I calculated the elastic constant C12, elastic constant C11 and volume per atom of 10 crystals that contain silver with CHGNet 0.3.0 in the chgnet package, and the table below lists the results.

| crystal | structure | C12 (GPa) | C11 (GPa) | volume per atom (Å³) |
|---|---|---|---|---|
| TiAg2MoO6 | P4/mmm | 101.6 | 299 | 12.1 |
| InAgO3 | R3m | 160.9 | 140 | 13.4 |
| AgSn2SbO6 | R3 | 67.8 | 122 | 15.1 |
| Hf2AgSbO6 | R3 | 77.8 | 145 | 15.2 |
| ZnAg | CsCl type | 82.8 | 86 | 16.1 |
| LiAg | CsCl type | 38.7 | 35 | 16.3 |
| ZnAg3 | Cu3Au type | 83.7 | 102 | 17.2 |
| Ag3Au | Cu3Au type | 76.8 | 100 | 18.0 |
| CdAg | WC type | 51.4 | 62 | 19.6 |
| Ag2Se | Pn-3m | 42.5 | 42 | 31.6 |

In this set the volume per atom is smallest for TiAg2MoO6 (12.1 Å³) and largest for Ag2Se (31.6 Å³). Where the volume per atom is larger, the elastic constant C11 tends to be lower, with some exceptions. An exception I find is ZnAg3, whose volume per atom (17.2 Å³) is larger than that of ZnAg (16.1 Å³) while its elastic constant C11 (102 GPa) is higher than that of ZnAg (86 GPa). For the 4 entries that contain oxygen, the mean volume per atom comes to 13.9 Å³, compared with 19.8 Å³ for all others.